This table holds minimum direct gaps for 15 crystals of two elements. The values come from PW91 calculations in GPAW. Structure relaxation was done separately, with PBE. The mean atomic mass is not a calculated result but follows from the formula.

```json
[
  {"crystal": "In2S3", "structure": "R-3", "minimum direct gap (eV)": 0.424, "mean atomic mass (u)": 65.2},
  {"crystal": "Lu2O3", "structure": "Ia-3", "minimum direct gap (eV)": 3.543, "mean atomic mass (u)": 79.6},
  {"crystal": "GaN", "structure": "zinc blende", "minimum direct gap (eV)": 1.654, "mean atomic mass (u)": 41.9},
  {"crystal": "AgBr", "structure": "rock salt", "minimum direct gap (eV)": 2.445, "mean atomic mass (u)": 93.9},
  {"crystal": "Ge3N4", "structure": "I-43d", "minimum direct gap (eV)": 1.641, "mean atomic mass (u)": 39.1},
  {"crystal": "Al2Se3", "structure": "C2/m", "minimum direct gap (eV)": 0.759, "mean atomic mass (u)": 58.2},
  {"crystal": "InSe", "structure": "Pnnm", "minimum direct gap (eV)": 1.208, "mean atomic mass (u)": 96.9},
  {"crystal": "Ga2S3", "structure": "R-3", "minimum direct gap (eV)": 0.511, "mean atomic mass (u)": 47.1},
  {"crystal": "HfO2", "structure": "rutile", "minimum direct gap (eV)": 3.864, "mean atomic mass (u)": 70.2},
  {"crystal": "ZrO2", "structure": "I4_1/amd", "minimum direct gap (eV)": 4.100, "mean atomic mass (u)": 41.1},
  {"crystal": "CO2", "structure": "P4_12_12", "minimum direct gap (eV)": 6.808, "mean atomic mass (u)": 14.7},
  {"crystal": "AgI", "structure": "rock salt", "minimum direct gap (eV)": 2.312, "mean atomic mass (u)": 117.4},
  {"crystal": "HfO2", "structure": "P2_1/c", "minimum direct gap (eV)": 4.096, "mean atomic mass (u)": 70.2},
  {"crystal": "SiGe", "structure": "zinc blende", "minimum direct gap (eV)": 1.312, "mean atomic mass (u)": 50.4},
  {"crystal": "SrF2", "structure": "fluorite", "minimum direct gap (eV)": 6.933, "mean atomic mass (u)": 41.9}
]
```

SrF2 has the largest minimum direct gap in the table (6.933 eV), and In2S3 has the smallest (0.424 eV). There is no evident relation between minimum direct gap and mean atomic mass in these data.